# Calculated mean nearest-neighbour distance, Debye temperature and Poisson's ratio of crystals of space group Pm that contain silicon

Calculations with SevenNet-l3i5 in SevenNet give the mean nearest-neighbour distance, Debye temperature and Poisson's ratio for each of the 11 crystals of space group Pm that contain silicon in the table.

<table>
<tr><th>crystal</th><th>mean nearest-neighbour distance (Å)</th><th>elastic Debye temperature (K)</th><th>Poisson's ratio</th></tr>
<tr><td>Si3GeSn2N8</td><td>1.8046</td><td>502.5</td><td>0.343</td></tr>
<tr><td>Ni3IrSi4</td><td>2.3176</td><td>362.8</td><td>0.373</td></tr>
<tr><td>Ni6Ir2Si3Ge</td><td>2.3241</td><td>295.7</td><td>0.393</td></tr>
<tr><td>Co2Ni2SiGe3</td><td>2.3270</td><td>329.0</td><td>0.383</td></tr>
<tr><td>Ni6Ru2Si3Ge</td><td>2.3377</td><td>349.9</td><td>0.384</td></tr>
<tr><td>VNi2Pd3SiGe2</td><td>2.4290</td><td>298.3</td><td>0.395</td></tr>
<tr><td>Ti4Ni4SiGe3</td><td>2.4350</td><td>407.3</td><td>0.338</td></tr>
<tr><td>TiV3Pd4Si4</td><td>2.4440</td><td>378.7</td><td>0.362</td></tr>
<tr><td>Hf2NiPt5Si8</td><td>2.4607</td><td>175.8</td><td>0.446</td></tr>
<tr><td>Hf2NiPtSi4</td><td>2.4640</td><td>257.8</td><td>0.344</td></tr>
<tr><td>Hf2TiMoSi4</td><td>2.5234</td><td>400.5</td><td>0.317</td></tr>
</table>

- The Poisson's ratio ranges from 0.317 for Hf2TiMoSi4 to 0.446 for Hf2NiPt5Si8.
- The Debye temperature mostly runs against the Poisson's ratio: crystals with a higher Poisson's ratio generally show a lower Debye temperature.
- An exception can be seen in Ni6Ru2Si3Ge and Hf2NiPtSi4. With a Poisson's ratio of 0.384 against 0.344, Ni6Ru2Si3Ge has the higher Poisson's ratio, and still its Debye temperature is higher: 349.9 K against 257.8 K for Hf2NiPtSi4.
- Compare Si3GeSn2N8 and Hf2NiPtSi4. With a Poisson's ratio of 0.343 and 0.344, they are almost alike in this respect, yet the Debye temperature is 502.5 K for Si3GeSn2N8 and 257.8 K for Hf2NiPtSi4.
- Among the crystals, 3 contain titanium. Their mean Poisson's ratio is 0.339, while the other crystals have a mean of 0.383.